Calculated shear modulus and elastic constant C13 for crystals of space group P6_3/mmc

For 9 crystals of space group P6_3/mmc I calculated the shear modulus and elastic constant C13 with LDA, using CP2K, and collected the results in the table below. Keep in mind that the mean atomic mass comes from the formula, not from the calculations.

```
crystal  shear modulus (GPa)  C13 (GPa)  mean atomic mass (u)
BN                      95.1      -2.39                 12.41
YCuO2                   35.5     105.13                 46.11
YAgO2                   30.6      92.99                 57.19
InS                     18.1      16.57                 73.44
InTlS2                  27.4      40.64                 95.83
TlBiS2                  24.0      38.07                119.37
KHgSb                   16.7       8.87                120.48
InTe                    13.3      11.18                121.21
CsHgSb                  14.2      10.51                151.75
```

The shear modulus ranges from 13.3 GPa for InTe up to 95.1 GPa for BN. On the whole, shear modulus and mean atomic mass move in opposite directions here. Where the shear modulus is higher, the mean atomic mass is usually lower. For InTlS2 and InS, the shear modulus is 27.4 GPa and 18.1 GPa, and the mean atomic mass is 95.83 u and 73.44 u. Here the crystal with the higher shear modulus has the higher mean atomic mass, against the tendency.